Calculated volume per atom and density for crystals of space group P-3m1 that contain arsenic

The volume per atom and density of 20 crystals of space group P-3m1 that contain arsenic, calculated at the PBE level with VASP 6.6.1, are listed in the table. Unlike the other quantities, the mean atomic mass is fixed by the chemical formula and requires no calculation.

```
crystal	volume per atom (Å³)	density (g/cm³)	mean atomic mass (u)
Si6As	20.89	2.76	34.8
Sc2Al3As3	20.24	4.06	49.5
Be3As2	13.84	4.24	35.4
As2F3	16.16	4.25	41.4
Al2BAs2	16.28	4.38	42.9
B5As2	10.67	4.53	29.1
As3Se2	26.09	4.87	76.5
Ga2As5	25.02	4.87	73.4
Ga2BAs3	21.09	4.92	62.5
B3As2	11.92	5.08	36.5
InB2As3	19.08	5.24	60.2
SiAs3	19.52	5.38	63.2
Ga3As2	22.14	5.38	71.8
AlIn2Sb2As	25.21	6.31	95.8
Ga3As2N	16.23	6.36	62.2
PrCuAs2	21.69	6.78	88.6
Ag2As3	21.13	6.92	88.1
HfGa2As2	21.90	7.09	93.6
Co2As3	15.35	7.41	68.5
Ta2As3	19.31	10.09	117.3
```

Crystals with a higher mean atomic mass tend to show a larger volume per atom as well. One counterexample is found in Co2As3, whose mean atomic mass is higher than that of Si6As (68.5 u against 34.8 u) while its volume per atom is smaller (15.35 Å³ against 20.89 Å³). A further exception was found for Ta2As3 and Ga3As2. The higher mean atomic mass was obtained for Ta2As3 (117.3 u against 71.8 u), yet its volume per atom (19.31 Å³) is smaller than that of Ga3As2 (22.14 Å³). The 5 crystals that contain boron show a mean volume per atom of 15.81 Å³, compared with 20.31 Å³ for the remaining ones. Among the crystals listed, As3Se2 exhibits the largest volume per atom, at 26.09 Å³, while B5As2 exhibits the smallest, at 10.67 Å³. Similar mean atomic masses are obtained for Si6As and Be3As2 (34.8 u against 35.4 u), whereas their volumes per atom are clearly distinct (20.89 Å³ against 13.84 Å³).